## Calculated transverse speed of sound and Young's modulus of crystals that contain germanium

This table lists the transverse speed of sound and Young's modulus of 11 crystals that contain germanium. All values were calculated with PBE in Quantum ESPRESSO 7.5.

```
crystal                transverse speed of sound (km/s)  Young's modulus (GPa)
Si4GeC3 (P-43m)                                   5.525                 264.33
SiGeN2O (P2_1)                                    4.534                 179.23
SiGe2SnO8 (Pmmm)                                  4.518                 298.40
SiGe (P-6m2)                                      3.796                 132.28
HfGeO4 (P-42_1m)                                  3.753                 276.18
Ge3C (P-4m2)                                      3.342                 149.13
Ge2PbS3 (P-3m1)                                   2.699                  99.02
GeSnO4 (F-43m)                                    2.544                  51.09
HfPtGe (half-Heusler)                             2.194                 159.34
La3AlGe (Pm-3m)                                   2.093                  51.37
CoGe (CsCl type)                                  1.985                  95.66
```

The transverse speed of sound and the Young's modulus tend to rise together in this table. A crystal with a higher transverse speed of sound will most often have a higher Young's modulus. A few may break the pattern. Not every pair follows the trend. For Si4GeC3 the transverse speed of sound is 5.525 km/s and the Young's modulus is 264.33 GPa. For SiGe2SnO8 they are 4.518 km/s and 298.40 GPa. So Si4GeC3 has the higher transverse speed of sound, but its Young's modulus is lower. Look at one pair: SiGeN2O and SiGe2SnO8. The transverse speed of sound hardly differs (4.534 km/s, 4.518 km/s). The Young's modulus differs a good deal (179.23 GPa, 298.40 GPa).